For 10 crystals of space group C2 that contain phosphorus, the table gives the formation energy, mean nearest-neighbour distance, band gap and density as calculated with PBEsol in VASP.

```json
[
  {"crystal": "Cd2Sn2As3P", "formation energy (eV/atom)": -0.08, "mean nearest-neighbour distance (Å)": 2.5708, "band gap (eV)": 0.00, "density (g/cm³)": 5.47},
  {"crystal": "Ta2Nb2AsP3", "formation energy (eV/atom)": -0.95, "mean nearest-neighbour distance (Å)": 2.5218, "band gap (eV)": 0.00, "density (g/cm³)": 9.34},
  {"crystal": "Ta4AsP3", "formation energy (eV/atom)": -0.90, "mean nearest-neighbour distance (Å)": 2.5189, "band gap (eV)": 0.00, "density (g/cm³)": 11.67},
  {"crystal": "Al8Ga2Sb5AsP4", "formation energy (eV/atom)": -0.24, "mean nearest-neighbour distance (Å)": 2.4778, "band gap (eV)": 0.67, "density (g/cm³)": 3.90},
  {"crystal": "Cd4P6ICl", "formation energy (eV/atom)": -0.32, "mean nearest-neighbour distance (Å)": 2.4153, "band gap (eV)": 1.08, "density (g/cm³)": 4.86},
  {"crystal": "Ta2Nb2P3N", "formation energy (eV/atom)": -0.92, "mean nearest-neighbour distance (Å)": 2.4091, "band gap (eV)": 0.00, "density (g/cm³)": 9.46},
  {"crystal": "AlGa2P3", "formation energy (eV/atom)": -0.46, "mean nearest-neighbour distance (Å)": 2.3574, "band gap (eV)": 1.48, "density (g/cm³)": 3.55},
  {"crystal": "Al2Ga2P3Cl3", "formation energy (eV/atom)": -0.58, "mean nearest-neighbour distance (Å)": 2.3551, "band gap (eV)": 1.08, "density (g/cm³)": 3.28},
  {"crystal": "Zn4Si3SnP8", "formation energy (eV/atom)": -0.27, "mean nearest-neighbour distance (Å)": 2.2901, "band gap (eV)": 1.19, "density (g/cm³)": 3.77},
  {"crystal": "Co6AsP", "formation energy (eV/atom)": -0.24, "mean nearest-neighbour distance (Å)": 2.2308, "band gap (eV)": 0.00, "density (g/cm³)": 8.78}
]
```

The highest density belongs to Ta4AsP3 (11.67 g/cm³), the lowest density to Al2Ga2P3Cl3 (3.28 g/cm³). The density tends to fall as the band gap rises.

An exception: Zn4Si3SnP8, with a larger band gap than Al2Ga2P3Cl3 (1.19 eV against 1.08 eV), has a density of 3.77 g/cm³, which is higher than the 3.28 g/cm³ of Al2Ga2P3Cl3. Mean density: 10.16 g/cm³ for the 3 crystals that contain tantalum, 4.80 g/cm³ for the rest.